The table lists the transverse speed of sound, elastic constant C13 and lattice parameter a of 9 crystals of space group R32, calculated with PBEsol in VASP.

```
crystal   transverse speed of sound (km/s)  C13 (GPa)  a (Å)
Nb3W5                                  2.3     230.33  7.216
Ti3W5                                  1.9     208.22  7.057
TaNb2N3                                4.7     152.54  5.077
Ti3Al2W3                               2.6     140.42  7.087
ZnSnO3                                 2.9     111.10  5.278
Ni3Se2                                 2.6      69.20  5.944
AlGaS3                                 3.5      56.45  6.077
GaInS3                                 2.4      54.07  6.364
AlGaSe3                                2.4      43.53  6.442
```

In this set, Ti3W5 has the lowest transverse speed of sound, 1.9 km/s, and TaNb2N3 the highest, 4.7 km/s. In general, the lattice parameter a is smaller where the transverse speed of sound is higher. Ti3Al2W3 and GaInS3 run against this tendency. The transverse speed of sound is 2.6 km/s for Ti3Al2W3 and 2.4 km/s for GaInS3, but the lattice parameter a of Ti3Al2W3, 7.087 Å, is larger than that of GaInS3, 6.364 Å. The mean transverse speed of sound is 2.3 km/s for the 3 crystals that contain tungsten and 3.1 km/s for all others.